Calculated density and volume per atom for crystals of space group R-3m that contain selenium

For 18 crystals of space group R-3m that contain selenium, the table gives the density and volume per atom calculated with r2SCAN+rVV10 in VASP 6.6.1. Unlike the other columns, the mean atomic mass comes directly from the formula.

| crystal | density (g/cm³) | volume per atom (Å³) | mean atomic mass (u) |
|---|---|---|---|
| Bi3Se4 | 7.676 | 29.14 | 134.69 |
| GeBi2Te2Se2 | 7.596 | 28.22 | 129.10 |
| Bi2Te2Se | 7.548 | 33.09 | 150.43 |
| ZrHfSe4 | 7.390 | 21.93 | 97.60 |
| Bi2Se2S | 7.202 | 28.04 | 121.59 |
| Cd2TeSe | 7.106 | 25.20 | 107.85 |
| GePb3Se4 | 6.986 | 30.01 | 126.26 |
| AgAsSe2 | 6.696 | 21.13 | 85.18 |
| Mo2PSe2 | 6.651 | 19.01 | 76.16 |
| Sb2Te2Se | 6.182 | 31.04 | 115.54 |
| NbSe2 | 6.138 | 22.62 | 83.62 |
| La2Se3 | 5.182 | 32.99 | 102.95 |
| P2Se3 | 4.739 | 20.94 | 59.77 |
| Sc2GeTe2Se2 | 4.729 | 28.88 | 82.24 |
| NaAsSe2 | 4.685 | 22.67 | 63.96 |
| BSe | 4.584 | 16.26 | 44.89 |
| Sc2Se3 | 4.476 | 24.25 | 65.37 |
| AlSiSe | 3.172 | 23.39 | 44.68 |

The table shows a tendency for a larger volume per atom to go along with a higher mean atomic mass. Compared with GeBi2Te2Se2, La2Se3 has the larger volume per atom (32.99 Å³ against 28.22 Å³), yet its mean atomic mass, at 102.95 u against 129.10 u, is lower. A further exception is AlSiSe: its volume per atom of 23.39 Å³ is larger than the 19.01 Å³ of Mo2PSe2, yet its mean atomic mass, 44.68 u, is lower than that of Mo2PSe2 (76.16 u). The volume per atom of Bi2Te2Se is 33.09 Å³, close to the 32.99 Å³ of La2Se3, yet the mean atomic mass is 150.43 u against 102.95 u.